# Table of effective electron mass and minimum direct gap across crystals that contain oxygen

The following table gives calculated effective electron mass and minimum direct gap for 7 crystals that contain oxygen. The calculations used revPBE+D3(BJ) and were carried out in SIESTA. The structures used here were first relaxed with PBEsol. The tabulated values were then calculated on those fixed structures. Do not count the mean atomic mass among the computed results. It is fixed by the formula.

```
crystal            electron mass (mₑ)  mean atomic mass (u)  minimum direct gap (eV)
MgZn4Cd3O8 (P3m1)                 0.1                    47                     0.59
Ge3CO8 (Cmmm)                     0.2                    30                     0.68
MgGeO3 (C2/m)                     0.4                    29                     3.02
Mg4ZnO5 (I4/mmm)                  0.3                    24                     3.81
SiO2 (P6_3/mmc)                   3.8                    20                     6.35
Si3CO8 (Cmmm)                     0.5                    19                     2.07
SiGeO4 (P2_1)                     0.6                    27                     4.29
```

Sorting by effective electron mass and by minimum direct gap gives broadly similar orders, since crystals with a larger effective electron mass tend to have a larger minimum direct gap. A counterexample: Si3CO8 (effective electron mass 0.5 mₑ, minimum direct gap 2.07 eV) and Mg4ZnO5 (effective electron mass 0.3 mₑ, minimum direct gap 3.81 eV). The effective electron mass of Si3CO8 is larger, yet its minimum direct gap is smaller. Of the crystals listed, SiO2 has the largest effective electron mass (3.8 mₑ) and MgZn4Cd3O8 has the smallest effective electron mass (0.1 mₑ).